Calculated Debye temperature, density of states near the Fermi level, Poisson's ratio and shear modulus for crystals that contain nitrogen

This table records the calculated Debye temperature, density of states near the Fermi level, Poisson's ratio and shear modulus for 6 crystals that contain nitrogen. All calculations were done with PBEsol in the unnamed code.

| crystal | elastic Debye temperature (K) | DOS within 0.2 eV of the Fermi level (states/eV per atom) | Poisson's ratio | shear modulus (GPa) |
|---|---|---|---|---|
| NbW2CN2 (Cm) | 653.66 | 0.30 | 0.233 | 249.94 |
| ZrHf2CN2 (P-3m1) | 575.08 | 0.27 | 0.224 | 180.58 |
| HfIn3N4 (Pm-3m) | 383.11 | 0.26 | 0.334 | 67.86 |
| Ta2VN3 (Amm2) | 683.22 | 0.11 | 0.210 | 252.45 |
| ZrHfAlN3 (I4mm) | 695.62 | 0.19 | 0.207 | 190.01 |
| TiTa2N3 (Amm2) | 644.11 | 0.49 | 0.223 | 219.67 |

The Debye temperature and the Poisson's ratio mostly ran in opposite directions: crystals with a higher Debye temperature generally showed a lower Poisson's ratio. Against this tendency, NbW2CN2 had a higher Debye temperature than ZrHf2CN2 (653.66 K against 575.08 K) but a Poisson's ratio that was higher (0.233 against 0.224). Splitting the table gave a mean Debye temperature of 551.27 K for the 3 crystals that contain hafnium and of 660.33 K for the rest. These calculations did not show whether all of these crystals can be made, and some of them exist only on paper.